Here are 13 crystals of space group Pmm2 that contain phosphorus. We calculated their shear modulus and band gap with PBEsol, using the unnamed code.

```
crystal,shear modulus (GPa),band gap (eV)
In3As2P,28,0.00
Al6Sb5P,31,0.58
Ga6Sb5P,32,0.00
AlGaSbP,37,0.24
InBAsP,41,0.00
AlGa3SbAsP2,42,0.49
Al5InP6,43,1.27
AlGa3SbP3,44,0.47
Al2Ga4AsP5,49,1.33
Al3BAsP3,51,0.65
AlGaPN,64,0.00
TaWMo2P4,140,0.00
Ta2WMoP4,141,0.00
```

Mean band gap: 0.63 eV for the 8 crystals that contain aluminium, 0.00 eV for the others. Compare the band gap with the shear modulus. There's no clear pattern in this table.